## The net spin moment per atom and band gap of crystals that contain manganese, as calculated

For 14 crystals that contain manganese, I calculated the net spin moment per atom and band gap with LDA+U in GPAW 26.7.0, and the results are in the table below. These calculations start from structures that had already been relaxed with PBEsol.

```
crystal                net moment per atom (μB)  band gap (eV)
MnO (rock salt)                           2.500           0.34
CeMnAsO (P4/nmm)                          0.988           0.00
MnInF4 (P-43m)                            0.747           0.00
Sr2MnFeO6 (P4/mmm)                        0.719           0.00
VMnB2O6 (R-3)                             0.600           0.00
CsRbMnHgF6 (P4_2/mmc)                     0.500           0.00
Mn3O4 (Fd-3m)                             0.429           0.00
Na2MnF6 (Fm-3m)                           0.333           3.58
Rb2MnF6 (Fm-3m)                           0.333           3.78
CsRbMnHgF6 (F-43m)                        0.300           0.96
CsRbMnHgF6 (P4/nmm)                       0.300           1.16
MnAl2O4 (spinel)                          0.000           3.20
MnO2 (Pnnm)                               0.000           0.49
MnGa2O4 (spinel)                          0.000           1.77
```

Where the band gap is larger, the net spin moment per atom tends to be smaller. Na2MnF6 doesn't follow this. Its band gap is larger than that of MnO2 (3.58 eV against 0.49 eV), yet its net spin moment per atom, 0.333 μB, is larger than the 0.000 μB of MnO2.